The table lists the volume per atom and effective hole mass of 17 crystals that contain germanium, calculated with r2SCAN+rVV10 in the unnamed code.

```
crystal                volume per atom (Å³)  hole mass (mₑ)
MgGe4SnO6 (Pmm2)                       14.9           0.805
CdGePb2O4 (I4mm)                       17.4           2.293
Si3GeSn2C6 (P-62m)                     16.3           0.575
Si3GeSn4O16 (Imm2)                     10.0           1.477
TiNiGe (half-Heusler)                  14.7           0.798
Ga2GeSb2S7 (P3m1)                      21.1           0.630
Cs2GePbI6 (Fm-3m)                      44.7           0.088
GeSnTeSe (Pm)                          28.1           0.351
GeSnPb2F8 (P4mm)                       15.0           2.992
Cd4SiGeSn2O12 (R-3)                    10.9           2.054
Si3GeO8 (Cmmm)                          8.1           1.250
GeSnO2 (P4mm)                          15.3           1.076
Cs2Ge2O3 (R-3m)                        22.9           0.282
ZrTi3Ni4Ge4 (P-43m)                    15.2           0.737
MgZrGe2O5 (P3m1)                       15.1           4.270
GeSnS2 (P4mm)                          23.4           0.309
Ba2ZrGeO6 (Amm2)                       13.7           1.519
```

Cs2GePbI6 has the largest volume per atom in the table, 44.7 Å³, and Si3GeO8 has the smallest, 8.1 Å³. Crystals with a larger effective hole mass mostly have a smaller volume per atom. Compared with TiNiGe, CdGePb2O4 has a larger effective hole mass (2.293 mₑ against 0.798 mₑ) but a larger volume per atom (17.4 Å³ against 14.7 Å³), which runs against the trend. On average, the volume per atom is 25.7 Å³ for the 3 crystals that contain lead and 16.4 Å³ for the rest.